### Computed band gaps: crystals that contain phosphorus

The table lists band gaps for 16 crystals that contain phosphorus, calculated with rev-vdW-DF2 in CP2K. The geometries come from an earlier PBE relaxation. The mean atomic mass is taken from the formula rather than computed.

```
crystal	structure	mean atomic mass (u)	band gap (eV)
LiPS3	C2/m	26.82	1.712
Ga6PN5	Cm	43.28	0.000
SiGe5P8	Pm	45.64	0.000
AlInAsP	P3m1	61.92	0.550
TaNbAsP	Imm2	94.94	0.000
Al6SbP5	Pmm2	36.54	0.520
Al4SbP3	R3m	40.33	0.172
Li5PCl2	P2/m	17.07	1.529
TaNbP2	P3m1	83.95	0.000
TiNbP2	Imm2	50.68	0.000
Li3Bi2PS6	P-3m1	55.18	0.483
InPS3	Immm	48.39	1.444
KPS3	C2/m	33.25	1.779
RuP2	Pnnm	54.34	0.500
Cd2PI	R-3m	95.67	0.000
Au3Bi2PS6	P-3m1	102.68	0.000
```

Crystals that contain lithium (3 in all) average 1.241 eV in band gap, against 0.382 eV for the remaining ones. Broadly, a crystal with a larger band gap has a lower mean atomic mass. Compared with Ga6PN5, AlInAsP has a larger band gap (0.550 eV, 0.000 eV) and still a higher mean atomic mass (61.92 u, 43.28 u). In a further exception, the band gap of Li3Bi2PS6 is larger than that of SiGe5P8, 0.483 eV against 0.000 eV, while its mean atomic mass is higher, 55.18 u against 45.64 u.